Table of Fermi velocity and density: crystals that contain tantalum

The table below lists the Fermi velocity and density of 9 crystals that contain tantalum, which I calculated with optB88-vdW in VASP.

| crystal | mean Fermi velocity (×10⁵ m/s) | density (g/cm³) |
|---|---|---|
| TaAl3 (Cmmm) | 5.5 | 6.6 |
| TaS2 (R3m) | 2.5 | 6.9 |
| TaGe (P6_3/mmc) | 3.7 | 9.5 |
| TaSi (Cmmm) | 8.0 | 10.9 |
| TaMo (Cmmm) | 6.7 | 13.6 |
| TaC (rock salt) | 9.3 | 14.2 |
| TiTaW2 (P4mm) | 4.3 | 14.9 |
| TiTaW2 (Heusler) | 5.2 | 15.0 |
| TaCuW2 (P4mm) | 3.8 | 16.3 |

Set side by side, the densities and Fermi velocities of these crystals show no clear pattern. Taking only the 3 crystals that contain tungsten, I get a mean density of 15.4 g/cm³, against 10.3 g/cm³ for all other entries. The density ranges from 6.6 g/cm³ for TaAl3 to 16.3 g/cm³ for TaCuW2.